Crystals that contain oxygen: maximum zone-centre phonon frequency without LO shift, volume per atom and density

This table collects calculated maximum zone-centre phonon frequency without LO shift, volume per atom and density for 9 crystals that contain oxygen, obtained with SevenNet-l3i5 as implemented in SevenNet. These results say nothing about whether each crystal can be made. Several exist only on paper.

<table>
<tr><th>crystal</th><th>structure</th><th>max. phonon at Γ, no LO shift (cm⁻¹)</th><th>volume per atom (Å³)</th><th>density (g/cm³)</th></tr>
<tr><td>MoTeO6</td><td>P2_1/m</td><td>940</td><td>14.321</td><td>4.63</td></tr>
<tr><td>Hf2TiO6</td><td>C222</td><td>960</td><td>23.329</td><td>3.96</td></tr>
<tr><td>Ge2SnO6</td><td>C2</td><td>839</td><td>15.563</td><td>4.27</td></tr>
<tr><td>SrLaSn2O6</td><td>R32</td><td>440</td><td>14.518</td><td>6.40</td></tr>
<tr><td>Ta3VO10</td><td>Pm</td><td>921</td><td>13.778</td><td>6.49</td></tr>
<tr><td>ZrHfPb2O6</td><td>I4/m</td><td>756</td><td>14.388</td><td>9.00</td></tr>
<tr><td>YTiO3</td><td>R-3c</td><td>517</td><td>11.775</td><td>5.21</td></tr>
<tr><td>Ge2CO6</td><td>C222</td><td>1094</td><td>13.425</td><td>3.48</td></tr>
<tr><td>Ta2Sn2Pb4O13</td><td>Imm2</td><td>822</td><td>14.803</td><td>8.74</td></tr>
</table>

Of all entries, Ge2CO6 has the highest maximum zone-centre phonon frequency without LO shift (1094 cm⁻¹) and SrLaSn2O6 the lowest (440 cm⁻¹). Across the table, density and maximum zone-centre phonon frequency without LO shift tend to move in opposite directions: where the density is higher, the maximum zone-centre phonon frequency without LO shift is mostly lower. For Ta3VO10 and YTiO3, the tendency is reversed. Although Ta3VO10 has the higher density (6.49 g/cm³ against 5.21 g/cm³), its maximum zone-centre phonon frequency without LO shift of 921 cm⁻¹ is higher than that of YTiO3, 517 cm⁻¹. A close match in density does not mean a close match in maximum zone-centre phonon frequency without LO shift: SrLaSn2O6 and Ta3VO10 have 6.40 g/cm³ and 6.49 g/cm³, but 440 cm⁻¹ and 921 cm⁻¹.